## Crystals of space group P-4m2 and their calculated Poisson's ratio and minimum optical phonon frequency

Calculations with PET-MAD-S 1.6 in UPET 0.3.1 give the Poisson's ratio and minimum optical phonon frequency listed below for 10 crystals of space group P-4m2. The mean atomic mass is given by the formula of each crystal and does not come from the calculations.

| crystal | Poisson's ratio | min. optical phonon at Γ (cm⁻¹) | mean atomic mass (u) |
|---|---|---|---|
| Al2AsP | 0.2515 | 127.59 | 40 |
| Al4Bi3As | 0.2521 | 47.37 | 101 |
| GaInP2 | 0.2670 | 85.23 | 62 |
| AlIn5As6 | 0.3005 | 40.26 | 88 |
| InBN2 | 0.3025 | 244.41 | 38 |
| MgZnSe2 | 0.3154 | 78.67 | 62 |
| ZrSiC2 | 0.3444 | 263.26 | 36 |
| In2BiAs | 0.3531 | 25.86 | 128 |
| Cd2TeSe | 0.3533 | 37.96 | 108 |
| MoSiC2 | 0.3671 | 215.60 | 37 |

There is no clear tendency linking the minimum optical phonon frequency to the Poisson's ratio here. Of all crystals listed, MoSiC2 has the highest Poisson's ratio (0.3671), while Al2AsP has the lowest (0.2515). Averaged over the 3 crystals that contain aluminium, the Poisson's ratio is 0.2680. For the remaining crystals the mean is 0.3290. Although the Poisson's ratio of AlIn5As6 (0.3005) is close to that of InBN2 (0.3025), their minimum optical phonon frequency differs clearly: 40.26 cm⁻¹ against 244.41 cm⁻¹.